Consider the 14 crystals of space group Pmm2 in the table below, whose volume per atom, density, minimum optical phonon frequency and Young's modulus have been obtained from GFN1-xTB calculations run in tblite.

```
crystal	volume per atom (Å³)	density (g/cm³)	min. optical phonon at Γ (cm⁻¹)	Young's modulus (GPa)
In4As3P	27.68	5.36	13	41.9
Ge5Sn7	29.22	5.65	16	51.8
NbW2MoS8	16.99	6.62	20	70.5
TaW3S8	16.84	8.13	21	84.1
TiW2MoS8	17.12	6.21	21	67.9
Ga3InSbN3	15.89	6.37	47	101.8
Al3BAsP3	19.00	2.84	53	98.1
Al3BAs2P2	19.08	3.30	54	100.0
Si2GeSn	24.67	4.17	57	77.0
Al5InP6	22.32	2.70	58	83.0
Al3AsP2	21.43	2.81	63	90.2
Al8AsP7	21.45	2.46	69	91.9
B4SbAsP2	13.29	4.71	115	275.3
B3AsP2	12.34	3.80	135	311.5
```

The Young's modulus ranges from 41.9 GPa for In4As3P up to 311.5 GPa for B3AsP2. The minimum optical phonon frequency and the Young's modulus tend to rise together: where the minimum optical phonon frequency is higher, the Young's modulus is usually higher too. Al5InP6 and Ga3InSbN3 go against this tendency. Al5InP6 has the higher minimum optical phonon frequency (58 cm⁻¹ against 47 cm⁻¹), yet its Young's modulus is lower: 83.0 GPa against 101.8 GPa. The 4 crystals that contain boron have a mean Young's modulus of 196.2 GPa, while the others average 76.0 GPa.